## Values of band gaps in crystals that contain rubidium

Using Elk and PBEsol, we obtained the band gaps of 11 crystals that contain rubidium, listed in the table that follows. Before the calculations reported here, each structure was relaxed with r2SCAN. The mean atomic mass is not produced by the calculations but is fixed by the formula.

<table>
<tr><th>crystal</th><th>mean atomic mass (u)</th><th>band gap (eV)</th></tr>
<tr><td>RbWN2F (P4/mmm)</td><td>63.3</td><td>0.00</td></tr>
<tr><td>RbCdF3 (cubic perovskite)</td><td>51.0</td><td>3.05</td></tr>
<tr><td>RbWAs2F (P4/mmm)</td><td>87.6</td><td>0.00</td></tr>
<tr><td>RbAu5 (P6/mmm)</td><td>178.4</td><td>0.00</td></tr>
<tr><td>Rb2TaNbO6 (Fm-3m)</td><td>54.1</td><td>1.69</td></tr>
<tr><td>RbCaF3 (cubic perovskite)</td><td>36.5</td><td>6.47</td></tr>
<tr><td>Rb2NbVO6 (Fm-3m)</td><td>41.1</td><td>0.58</td></tr>
<tr><td>Rb2LaAgCl6 (Fm-3m)</td><td>63.0</td><td>3.31</td></tr>
<tr><td>RbLaS2 (R-3m)</td><td>72.1</td><td>2.54</td></tr>
<tr><td>RbMgF3 (cubic perovskite)</td><td>33.4</td><td>7.13</td></tr>
<tr><td>Rb2NbBiO6 (Fm-3m)</td><td>56.9</td><td>0.17</td></tr>
</table>

Although their mean atomic mass is nearly identical, 63.3 u for RbWN2F and 63.0 u for Rb2LaAgCl6, the two differ clearly in band gap, with 0.00 eV and 3.31 eV. Crystals with a higher mean atomic mass mostly show a smaller band gap, although not every pair need follow this. One exception is given by Rb2LaAgCl6 and Rb2NbVO6: the mean atomic mass is higher for Rb2LaAgCl6 (63.0 u) than for Rb2NbVO6 (41.1 u), while the band gap is larger for Rb2LaAgCl6 (3.31 eV) than for Rb2NbVO6 (0.58 eV).